Here we compare 12 crystals that contain barium. For each one the table gives the Young's modulus and band gap. The values come from PBEsol calculations in VASP 6.6.1.

```
crystal,structure,Young's modulus (GPa),band gap (eV)
BaLiH3,cubic perovskite,96.36,2.180
BaSrLi2P2,Imm2,81.15,1.047
BaPb3F8,Pm-3m,65.98,4.464
CsBa3,Fm-3m,6.85,0.000
BaCaLi2As2,P-3m1,79.16,0.500
BaSr3Br2N2,Pm,66.10,1.517
Ba2NbVO6,P4/mmm,264.28,0.000
BaSnTe2,R-3m,51.46,1.198
BaIr2P2,I4/mmm,143.71,0.000
BaCuAs,P-6m2,91.92,0.000
KBa3,Fm-3m,6.89,0.000
BaCa3S4,Pm-3m,86.66,1.890
```

Compare the Young's modulus with the band gap. No clear trend links them in this set. BaPb3F8 and BaSr3Br2N2 have nearly the same Young's modulus, 65.98 GPa and 66.10 GPa. Their band gap differs clearly: 4.464 eV against 1.517 eV. Not every crystal here is known to be makeable. These calculations do not settle that, and some crystals exist only on paper.